### Formation energy, maximum atomic spin moment and density of crystals that contain cobalt

Listed: formation energy, maximum atomic spin moment and density of 7 crystals that contain cobalt, computed with PBE in Quantum ESPRESSO.

| crystal | structure | formation energy (eV/atom) | max. spin moment of an atom (μB) | density (g/cm³) |
|---|---|---|---|---|
| Co2CuO4 | spinel | -0.957 | 0.28 | 6.09 |
| CoNi3B2 | Fmm2 | -0.246 | 0.82 | 8.12 |
| CoPtRu2Si4 | Pm | -0.604 | 0.41 | 8.73 |
| CoCu | P4/nmm | 0.097 | 1.67 | 8.90 |
| CoAg | Cmmm | 0.497 | 1.91 | 9.39 |
| Co3Ru | P-6m2 | 0.135 | 1.80 | 9.77 |
| CoMo3 | P4/mmm | 0.173 | 1.51 | 9.84 |

- A tendency is seen: as the maximum atomic spin moment rises, the formation energy mostly rises with it.
- The trend is not followed by CoCu and CoMo3. The maximum atomic spin moment of CoCu is larger (1.67 μB, against 1.51 μB for CoMo3), while the formation energy of CoCu, at 0.097 eV/atom, is lower than the 0.173 eV/atom of CoMo3.
- At 0.497 eV/atom, the formation energy of CoAg is the highest in the table. The lowest is that of Co2CuO4, at -0.957 eV/atom.